Densities of states near the Fermi level of crystals that contain platinum

Using GPAW with PBE, the densities of states near the Fermi level were calculated for 15 crystals that contain platinum. The table shows the results. Before these calculations, the structures had been relaxed with another method, PBEsol. Only the formula is needed for the mean atomic mass, so it does not depend on the calculations.

| crystal | structure | DOS within 0.2 eV of the Fermi level (states/eV per atom) | mean atomic mass (u) |
|---|---|---|---|
| Al3CoPtIr | P4mm | 0.37 | 87.9 |
| Al5CoPt | Cm | 0.40 | 55.6 |
| Ni2PdPtSi4 | Pm | 0.24 | 66.4 |
| Pt3IrSi3Ge | Pm | 0.24 | 116.8 |
| HfCoPt2Si4 | Pm | 0.42 | 92.5 |
| Zn3Pt3Si2 | Pmmm | 0.31 | 104.7 |
| PdPt3Mo2 | Pmm2 | 0.62 | 147.3 |
| PdPtSi | P-62m | 0.18 | 109.9 |
| HfPtGe2 | Pmn2_1 | 0.36 | 129.7 |
| PtS2 | Pnnm | 0.43 | 86.4 |
| MnPtTe2 | Pmma | 0.70 | 126.3 |
| CaZrPt6B | P4mm | 0.28 | 145.8 |
| LiPt4Bi2P | P4/mmm | 0.54 | 154.5 |
| Pt2SiGe | P2_1 | 0.31 | 122.7 |
| CoNi6Pt | P4/mmm | 1.40 | 75.8 |

No clear connection between density of states near the Fermi level and mean atomic mass appears among the crystals listed. The density of states near the Fermi level ranges from 0.18 states/eV per atom for PdPtSi to 1.40 states/eV per atom for CoNi6Pt.